Crystals that contain oxygen: densities of states near the Fermi level

With LDA in SIESTA, we calculate the densities of states near the Fermi level of 12 crystals that contain oxygen and list them below. All structures here are relaxed beforehand with PBEsol. We obtain the mean atomic mass from the formula alone, not from the calculations.

| crystal | structure | DOS within 0.2 eV of the Fermi level (states/eV per atom) | mean atomic mass (u) |
|---|---|---|---|
| SrNbAl2O6 | R32 | 0.487 | 33.0 |
| SrRuO3 | cubic perovskite | 0.820 | 47.3 |
| Ba2TiNbO6 | P4/mmm | 0.194 | 51.1 |
| Sr2FeCuO6 | Fm-3m | 0.478 | 39.1 |
| MoO2 | rutile | 0.948 | 42.6 |
| Nb3MoO6 | R3 | 0.625 | 47.1 |
| BaCuPbO4 | I4mm | 0.395 | 67.4 |
| NbO2 | rutile | 0.494 | 41.6 |
| Sr2TiRuO6 | P4/mmm | 0.362 | 42.0 |
| TiNbO4 | I-4m2 | 0.647 | 34.1 |
| Ti3GeO4 | Imm2 | 0.432 | 35.0 |
| RhIrO4 | Cmmm | 0.504 | 59.9 |

We find the highest density of states near the Fermi level for MoO2, at 0.948 states/eV per atom, and the lowest density of states near the Fermi level for Ba2TiNbO6, at 0.194 states/eV per atom. Knowing the mean atomic mass of a crystal in this table tells us little about its density of states near the Fermi level.

MoO2 and Sr2TiRuO6 have nearly the same mean atomic mass, 42.6 u and 42.0 u, yet their density of states near the Fermi level differs clearly: 0.948 states/eV per atom against 0.362 states/eV per atom. If we take the 4 crystals that contain titanium, their density of states near the Fermi level averages 0.409 states/eV per atom. The rest average 0.594 states/eV per atom.